Calculated mean nearest-neighbour distance and minimum direct gap of films that contain zirconium

Each row is one of 8 films that contain zirconium. The columns give the mean nearest-neighbour distance and minimum direct gap. These were calculated in GPAW 26.7.0 with PBE.

```
crystal,crystal structure,film,mean nearest-neighbour distance (Å),minimum direct gap (eV)
ZrSiO4(001),I4_1/a,5.3 Å,1.75,4.06
ZrGeO4(010),P2_1/m,3.7 Å,1.83,3.79
ZrSiC2(11-20),R3m,8.3 Å,1.95,0.82
ZrO2(100),Pca2_1,8.0 Å,2.01,3.70
ZrHfO4(010),Pc,15.9 Å,2.03,3.79
ZrHf3O8(010),Cmmm,10.4 Å,2.04,2.84
Sr2ZrHfO6(001),P2_1/c,11.7 Å,2.12,3.67
ZrCoBi(110),half-Heusler,8.8 Å,2.55,0.26
```

Crystals with a larger minimum direct gap mostly have a smaller mean nearest-neighbour distance. The tendency does not hold for ZrHfO4(010) and ZrSiC2(11-20). The minimum direct gap of ZrHfO4(010) is larger (3.79 eV, against 0.82 eV for ZrSiC2(11-20)). Its mean nearest-neighbour distance is larger (2.03 Å, against 1.95 Å). The mean nearest-neighbour distance ranges from 1.75 Å for ZrSiO4(001) to 2.55 Å for ZrCoBi(110).